The table below lists the calculated mean nearest-neighbour distance, electron affinity and ionisation energy of 14 films that contain titanium. All values were obtained with PBEsol in VASP 6.6.1.

| crystal | crystal structure | film | mean nearest-neighbour distance (Å) | electron affinity (eV) | ionisation energy (eV) |
|---|---|---|---|---|---|
| TiGeO4(100) | Pmn2_1 | 5.8 Å | 1.806 | 5.045 | 7.970 |
| HfTiO4(110) | I4_1md | 9.4 Å | 1.887 | 4.665 | 7.597 |
| Ti4SO7(100) | – | 12 Å, S at the surface | 1.872 | 5.443 | 6.926 |
| Li2TiO3(010) | C2/c | 12.8 Å | 1.932 | 4.509 | 6.433 |
| Sc2TiSiO7(010) | Cm | 13.0 Å | 1.777 | 2.496 | 6.306 |
| Cs2TiBr2Cl4(110) | Imm2 | 6.0 Å | 2.635 | 4.357 | 6.288 |
| CaTiO3(001) | Pnma | 10.7 Å | 1.950 | 3.473 | 6.186 |
| TiSnS4(110) | Imma | 5.0 Å | 2.343 | 5.289 | 6.014 |
| BaTiAg2Se4(001) | I222 | 4.2 Å | 2.546 | 4.048 | 5.631 |
| Ti2InN3(10-10) | P-3m1 | 5.3 Å | 1.878 | 4.687 | 5.552 |
| TiRhAs(110) | – | 8 Å, As at the surface | 2.446 | 4.102 | 4.232 |
| Sr2TiO4(001) | I4/mmm | 6.3 Å | 2.148 | 2.156 | 4.059 |
| KTiSe2(11-20) | R3m | 3.7 Å | 2.702 | 3.266 | 3.525 |
| Cs2TiPCl(11-20) | P-6m2 | 4.3 Å | 2.922 | 2.353 | 2.546 |

The mean nearest-neighbour distance and the ionisation energy tend to move in opposite directions: a larger mean nearest-neighbour distance usually comes with a lower ionisation energy. Against this trend, Cs2TiBr2Cl4(110) has a larger mean nearest-neighbour distance than Ti2InN3(10-10) (2.635 Å versus 1.878 Å), and still the ionisation energy of Cs2TiBr2Cl4(110) is higher: 6.288 eV against 5.552 eV. The highest ionisation energy in the table belongs to TiGeO4(100), at 7.970 eV, and the lowest to Cs2TiPCl(11-20), at 2.546 eV.